# Mean nearest-neighbour distance and in-plane Young's modulus of single layers

What follows is a table of 7 single layers. The mean nearest-neighbour distance and in-plane Young's modulus given for each were calculated in UPET with PET-OMAD-S.

| crystal | mean nearest-neighbour distance (Å) | in-plane Young's modulus (N/m) |
|---|---|---|
| HfTe2 | 2.866 | 43.3 |
| W2MoTe6 | 2.716 | 87.9 |
| Sc2GeTe2Se2 | 2.709 | 94.2 |
| TaWS4 | 2.420 | 101.5 |
| W2MoSe6 | 2.520 | 110.6 |
| Si5C3 | 1.853 | 124.8 |
| W2MoS6 | 2.396 | 125.5 |

Of all the crystals in the table, W2MoS6 has the highest in-plane Young's modulus, 125.5 N/m, and HfTe2 the lowest, 43.3 N/m. As a broad tendency, the crystals with the higher in-plane Young's modulus are those with the smaller mean nearest-neighbour distance, but the tendency admits exceptions. Exceptions exist, and W2MoSe6 and TaWS4 provide one. Although W2MoSe6 has the higher in-plane Young's modulus of the two, 110.6 N/m against 101.5 N/m, its mean nearest-neighbour distance of 2.520 Å is larger than that of TaWS4, 2.420 Å. It is useful to split the table. The 3 crystals that contain tellurium average 75.1 N/m in in-plane Young's modulus, while the others average 115.6 N/m.